These are calculated values, not measured ones: outward shift of the neighbours and maximum atomic spin moment for 9 point defects in crystals that contain fluorine, computed with r2SCAN using the unnamed code.

```
crystal  crystal structure                                      defect  mean outward shift of neighbours (Å)  max. spin moment of an atom (μB)
Cs3AlF6              Fm-3m                Al vacancy, cell of 39 atoms                                  0.40                             0.406
Cr2F5                 C2/c  Cr vacancy (6-fold site), cell of 27 atoms                                  0.28                             2.508
ZnF2                  Pbcn                Zn vacancy, cell of 23 atoms                                  0.18                             0.144
NbFeF6               Fm-3m                Fe vacancy, cell of 31 atoms                                  0.13                             3.683
MgZn3F8               Immm  Zn vacancy (site 1 of 2), cell of 35 atoms                                  0.13                             0.229
KZnF3     cubic perovskite                 K vacancy, cell of 34 atoms                                  0.08                             0.064
LiF              rock salt                 F vacancy, cell of 53 atoms                                  0.04                             0.017
MnNiF6                 R-3         Mn-on-Ni antisite, cell of 32 atoms                                 -0.01                             3.932
MnF2              P4_2/mnm                 F vacancy, cell of 23 atoms                                 -0.10                             4.272
```

The outward shift of the neighbours ranges from -0.10 Å for the F vacancy in MnF2 up to 0.40 Å for the Al vacancy in Cs3AlF6. I could not find a consistent link between the maximum atomic spin moment and the outward shift of the neighbours in these data.